A table of maximum atomic spin moment and gap between filled and empty levels for point defects in crystals that contain oxygen

Each row of the table below is one of 10 point defects in crystals that contain oxygen. The columns give the maximum atomic spin moment and gap between filled and empty levels, which we calculated with B3LYP in VASP. All structures had been relaxed with r2SCAN before we ran the calculations described here.

```
crystal,crystal structure,defect,max. spin moment of an atom (μB),gap between filled and empty levels (eV)
MgCr2O4,spinel,25% Mn,3.72,2.408
BSbO4,I4_1/amd,12.5% Mo,0.84,2.153
HfSn3O8,C222,12.5% N,0.63,3.136
Ba2TaGaO6,Fm-3m,"In-doped, cell of 40 atoms",0.51,1.341
NaO,P-62m,"N-doped, cell of 36 atoms",0.51,0.000
YTaO4,P2/c,12.5% N,0.49,1.973
Al2O3,C2/m,"Pb-doped, cell of 30 atoms",0.32,1.416
Li2CrO4,Cmcm,25% V,0.31,0.000
Y2Zr2O7,Fd-3m,"Y vacancy, cell of 43 atoms",0.22,0.000
WO3,P4/ncc,"O vacancy (next to 2 W), cell of 31 atoms",0.00,0.000
```

As a rule, a larger maximum atomic spin moment went along with a larger gap between filled and empty levels in this table. The rule was a tendency, and it had exceptions. The trend did not hold for every pair. N-doped NaO had the larger maximum atomic spin moment (0.51 μB against 0.32 μB), yet its gap between filled and empty levels (0.000 eV) was smaller than that of Pb-doped Al2O3 (1.416 eV).